Crystals of three elements and their maximum zone-centre phonon frequency without LO shift and elastic constant C12

We worked through 19 crystals of three elements in SIESTA, computing the maximum zone-centre phonon frequency without LO shift and elastic constant C12 of each with vdW-DF-cx, and the results went into the table below.

| crystal | structure | max. phonon at Γ, no LO shift (cm⁻¹) | C12 (GPa) |
|---|---|---|---|
| KPbCl3 | cubic perovskite | 186.6 | 8.6 |
| Ni2AgSn | Heusler | 207.4 | 144.4 |
| GeSnPb2 | P-4m2 | 177.4 | 20.9 |
| Al2PN | R3m | 630.7 | 71.2 |
| Li2CuSb | Heusler | 378.2 | 56.2 |
| Na2MgHg | P6_3/mmc | 239.7 | 31.2 |
| Li2InNi | F-43m | 434.9 | 53.1 |
| HfSnC2 | P-4m2 | 654.3 | 63.7 |
| Mg2PBr | R3m | 392.4 | 37.0 |
| RbCdSb | P4/nmm | 147.3 | 14.2 |
| CsNbSe3 | cubic perovskite | 192.4 | 33.4 |
| HfMoN2 | P-6m2 | 561.6 | 201.3 |
| GaInS2 | P-6m2 | 340.8 | 28.2 |
| CsCdSb | P4/nmm | 145.4 | 9.6 |
| In2SbP | P-4m2 | 277.5 | 24.2 |
| Ta2VP3 | P-6 | 424.4 | 139.4 |
| Mg2PCl | R3m | 387.8 | 41.7 |
| K5ICl4 | R-3m | 192.2 | 8.5 |
| Cd2I3Cl | R-3m | 181.1 | 16.1 |

Looking down the elastic constant C12 column, HfMoN2 came out on top with 201.3 GPa, while K5ICl4 was at the other end with 8.5 GPa. Crystals whose elastic constant C12 was higher usually had a maximum zone-centre phonon frequency without LO shift that was higher as well, with some exceptions. One exception was Ni2AgSn against Mg2PBr. Ni2AgSn had the higher elastic constant C12 (144.4 GPa against 37.0 GPa), yet its maximum zone-centre phonon frequency without LO shift was lower, 207.4 cm⁻¹ against 392.4 cm⁻¹. Another case like that was GeSnPb2 versus K5ICl4. The elastic constant C12 of GeSnPb2 came out at 20.9 GPa and that of K5ICl4 at 8.5 GPa, so GeSnPb2 was ahead there, but the maximum zone-centre phonon frequency without LO shift of GeSnPb2 was lower at 177.4 cm⁻¹, compared with 192.2 cm⁻¹ for K5ICl4.